The table below lists the mean nearest-neighbour distance and formation energy of 10 crystals of space group P4/mmm, as calculated with rev-vdW-DF2 in VASP.

| crystal | mean nearest-neighbour distance (Å) | formation energy (eV/atom) |
|---|---|---|
| CaLaC12 | 1.5458 | 1.4693 |
| BaLaC12 | 1.5657 | 1.4577 |
| MnSiF6 | 1.8023 | -2.6354 |
| ZnO | 2.0086 | -1.1504 |
| AlAuS2 | 2.5581 | -0.4085 |
| TaWSi4 | 2.6439 | -0.3532 |
| Nb2PtRu | 2.7680 | -0.4087 |
| Ge2TeSe | 2.9132 | -0.1339 |
| Sn2TeSe | 3.1053 | -0.3589 |
| Pb2TeSe | 3.1782 | -0.4520 |

Knowing the mean nearest-neighbour distance of a crystal in this table gave little indication of its formation energy. No crystal in the table exceeded CaLaC12 in formation energy (1.4693 eV/atom), and none fell below MnSiF6 (-2.6354 eV/atom). Each step down the group in the series Ge2TeSe -0.1339 eV/atom, Sn2TeSe -0.3589 eV/atom, Pb2TeSe -0.4520 eV/atom brought a decrease in the formation energy.